Listed here are 10 sheets that contain vanadium with their mean nearest-neighbour distance and maximum atomic spin moment. The values come from calculations with PBE+D3(BJ), run in GPAW 26.7.0.

```
crystal                             form  mean nearest-neighbour distance (Å)  max. spin moment of an atom (μB)
VAlSe2S2                    single layer                               2.3797                             0.466
VSbSe4                          2 layers                               2.5173                             0.548
VTe2             turned 180°, Te over Te                               2.6783                             0.672
VAsBr      turned 180°, As over a hollow                               2.5099                             0.742
VS2                             5 layers                               2.3472                             0.783
VTeSe                           4 layers                               2.5492                             0.831
VPtTe2Se2                       2 layers                               2.5183                             0.919
Hf2VSe6                     single layer                               2.5935                             1.184
VPt3Se8                         2 layers                               2.5025                             1.440
VCl3                        single layer                               2.3743                             1.791
```

Sorting the table by maximum atomic spin moment does not bring the mean nearest-neighbour distances into any clear order.